Table: product of resistivity and mean free path and density for crystals that contain rhodium

Runs with PBE in VASP 6.6.1 give the product of resistivity and mean free path and density of 8 crystals that contain rhodium shown below.

```
crystal   structure  resistivity × mean free path (×10⁻¹⁶ Ω m²)  density (g/cm³)
RhO2         rutile                                      11.307             7.03
Fe3RhN        Pm-3m                                       9.088             8.33
LuRh3B        Pm-3m                                      12.247            11.29
PdRh         P4/mmm                                       4.226            11.86
RhRu           C2/m                                       4.197            12.18
RhRu2          C2/c                                       6.706            12.21
Rh3Ir    Cu3Au type                                       3.639            14.71
PtRh         P4/nmm                                       4.452            16.69
```

Of all entries, Rh3Ir shows the smallest product of resistivity and mean free path, 3.639 ×10⁻¹⁶ Ω m², and LuRh3B the largest product of resistivity and mean free path, 12.247 ×10⁻¹⁶ Ω m². Sorting by density roughly reverses the order by product of resistivity and mean free path: the higher the density, the smaller the product of resistivity and mean free path, on the whole. Compare RhRu2 with PdRh: the density of RhRu2 is higher at 12.21 g/cm³ (against 11.86 g/cm³), but its product of resistivity and mean free path of 6.706 ×10⁻¹⁶ Ω m² is larger than the 4.226 ×10⁻¹⁶ Ω m² of PdRh.